### Results of a calculation of formation energy and maximum zone-centre phonon frequency without LO shift for crystals of space group Pmmm

The table below lists the formation energy and maximum zone-centre phonon frequency without LO shift of 12 crystals of space group Pmmm, all of which were calculated with PBEsol in the unnamed plane-wave code.

| crystal | formation energy (eV/atom) | max. phonon at Γ, no LO shift (cm⁻¹) |
|---|---|---|
| AgPtW3Mo3 | 0.190 | 233.80 |
| CoNiRu2 | 0.162 | 248.15 |
| In2CuAg | 0.085 | 141.16 |
| Ti2ZnSn | -0.297 | 266.08 |
| MnGaNiRh | -0.342 | 270.14 |
| Ti3MoSi4 | -0.514 | 407.23 |
| ZrTiSi2 | -0.602 | 373.62 |
| ZrTi3Si4 | -0.609 | 387.67 |
| ZrTa3C4 | -0.764 | 675.36 |
| Sr2MnInO5F | -2.300 | 841.39 |
| BaSrZrNbO6 | -3.127 | 741.64 |
| Zr3NbO8 | -3.193 | 662.81 |

Crystals with a higher maximum zone-centre phonon frequency without LO shift tend to have a lower formation energy, although the trend is not strict. An exception to the trend appears when Sr2MnInO5F is compared with Zr3NbO8. The maximum zone-centre phonon frequency without LO shift of Sr2MnInO5F, 841.39 cm⁻¹, is higher than that of Zr3NbO8, 662.81 cm⁻¹, and still its formation energy is higher, -2.300 eV/atom against -3.193 eV/atom.

A close match in maximum zone-centre phonon frequency without LO shift between ZrTa3C4 and Zr3NbO8, 675.36 cm⁻¹ compared with 662.81 cm⁻¹, does not carry over to the formation energy, which is -0.764 eV/atom for the former and -3.193 eV/atom for the latter. For the 3 crystals that contain oxygen, the mean formation energy is -2.873 eV/atom, and for all other crystals in the table it is -0.299 eV/atom. The formation energy spans a range from -3.193 eV/atom for Zr3NbO8 up to 0.190 eV/atom for AgPtW3Mo3.

It should be kept in mind that such calculations cannot tell whether each of these crystals can be made, and several are known only on paper.